## Results for films that contain arsenic: electron affinity, band gap, mean nearest-neighbour distance and surface energy

The table below lists the electron affinity, band gap, mean nearest-neighbour distance and surface energy of 9 films that contain arsenic, all calculated with PBEsol in VASP.

```
crystal	crystal structure	film	electron affinity (eV)	band gap (eV)	mean nearest-neighbour distance (Å)	surface energy (J/m²)
In3SbAs2(11-20)	P3m1	8.8 Å	4.032	0.8	2.656	0.453
InAs(110)	zinc blende	6.4 Å	4.564	0.4	2.632	0.582
Al3InBi3As(010)	Cm	8.9 Å	3.959	0.6	2.630	0.399
Ga4Sb3As(010)	Cm	4.3 Å	3.894	1.0	2.513	0.470
Al3In2SbAs4(11-20)	R3m	6.3 Å	4.836	0.3	2.505	0.654
GaIn4As2P3(11-20)	R3m	8.3 Å	3.962	1.2	2.501	0.573
Al2InAs3(11-20)	P3m1	8.2 Å	4.161	1.1	2.471	0.662
Al5AsP4(100)	I-4	8.7 Å	4.734	0.5	2.355	1.482
NaBeAs(11-20)	P6_3/mmc	3.8 Å	2.666	1.6	2.308	0.840
```

The largest band gap in this set belongs to NaBeAs(11-20) (1.6 eV). The smallest belongs to Al3In2SbAs4(11-20) (0.3 eV). There is a general trend in the table for the band gap to be smaller where the electron affinity is larger. One exception is Al2InAs3(11-20). Its electron affinity is larger than that of Al3InBi3As(010) (4.161 eV against 3.959 eV), yet its band gap is larger (1.1 eV against 0.6 eV). GaIn4As2P3(11-20) and Ga4Sb3As(010) form another exception. The electron affinity of GaIn4As2P3(11-20) is 3.962 eV and that of Ga4Sb3As(010) is 3.894 eV, so GaIn4As2P3(11-20) has the larger electron affinity of the two. Its band gap, however, is larger: 1.2 eV for GaIn4As2P3(11-20) against 1.0 eV for Ga4Sb3As(010). With an electron affinity of 3.959 eV for Al3InBi3As(010) and 3.962 eV for GaIn4As2P3(11-20), the two are almost equal in electron affinity. Their band gap values, 0.6 eV and 1.2 eV, are not.